**Crystals of two elements: formation energy and Fermi velocity**

Calculations with LDA+SOC, carried out in VASP, yielded the formation energy and Fermi velocity of the 8 crystals of two elements shown in the table.

<table>
<tr><th>crystal</th><th>structure</th><th>formation energy (eV/atom)</th><th>mean Fermi velocity (×10⁵ m/s)</th></tr>
<tr><td>AuSn2</td><td>R-3m</td><td>-0.167</td><td>9.808</td></tr>
<tr><td>LaPd3</td><td>Cu3Au type</td><td>-0.788</td><td>7.497</td></tr>
<tr><td>IrRu</td><td>WC type</td><td>-0.031</td><td>5.412</td></tr>
<tr><td>RhRu</td><td>WC type</td><td>0.028</td><td>4.746</td></tr>
<tr><td>ScPd3</td><td>Cu3Au type</td><td>-0.879</td><td>3.735</td></tr>
<tr><td>PtRu</td><td>WC type</td><td>0.130</td><td>3.637</td></tr>
<tr><td>MgPd3</td><td>Cu3Au type</td><td>-0.471</td><td>3.351</td></tr>
<tr><td>TiPd3</td><td>Cu3Au type</td><td>-0.683</td><td>2.648</td></tr>
</table>

No consistent connection is found here between formation energy and Fermi velocity. Among the crystals listed, AuSn2 has the highest Fermi velocity, at 9.808 ×10⁵ m/s, and TiPd3 the lowest, at 2.648 ×10⁵ m/s.